Computed volume per atom and density of selected crystals that contain carbon

Listed here are 14 crystals that contain carbon together with their volume per atom and density, each obtained from an r2SCAN calculation in VASP.

| crystal | structure | volume per atom (Å³) | density (g/cm³) |
|---|---|---|---|
| Ta2Mo2CN | P2/m | 13.01 | 12.3 |
| HfTaNbC3 | Imm2 | 11.56 | 11.7 |
| ZrTa2C3 | C2/c | 11.70 | 11.6 |
| NbW2Mo3C6 | P3m1 | 10.59 | 10.7 |
| Ta3Nb3As4C2 | P-3m1 | 15.56 | 10.2 |
| Ti2Ta2NbC5 | R3m | 10.80 | 9.4 |
| Ta3Nb3P4C2 | P-3m1 | 14.56 | 9.2 |
| ZrTiWC2 | R3m | 12.83 | 9.0 |
| MgTaInC | P-6m2 | 16.42 | 8.4 |
| Ta3Si4Ge2C5 | Cm | 13.66 | 7.5 |
| Zr4C3N | Pm-3m | 12.82 | 6.7 |
| Sn7C | P3m1 | 30.40 | 5.8 |
| Ge3C | P3m1 | 17.22 | 5.5 |
| CaC2 | C2/m | 16.24 | 2.2 |

The density ranges from 2.2 g/cm³ for CaC2 to 12.3 g/cm³ for Ta2Mo2CN. As a rule, though with some exceptions, the crystals with the larger volumes per atom have the lower densities. Ta2Mo2CN goes against this trend. Its volume per atom is larger than that of Ti2Ta2NbC5, 13.01 Å³ against 10.80 Å³. Yet its density is higher, 12.3 g/cm³ against 9.4 g/cm³. Density is the mean atomic mass divided by the volume per atom. For Ta2Mo2CN the mean atomic mass is 97 u, and for Ti2Ta2NbC5 it is 61 u. The heavier atoms of Ta2Mo2CN make it the denser crystal even though each atom takes up more room. The tendency is broken again by Ta3Nb3As4C2 and Zr4C3N. With 15.56 Å³, the volume per atom of Ta3Nb3As4C2 is larger than the 12.82 Å³ of Zr4C3N, whereas its density is higher, at 10.2 g/cm³ compared with 6.7 g/cm³. Even with more volume per atom, Ta3Nb3As4C2 ends up denser than Zr4C3N, because its mean atomic mass of 95 u exceeds the 52 u of Zr4C3N. Since density is mean atomic mass over volume per atom, the heavier atoms decide the outcome.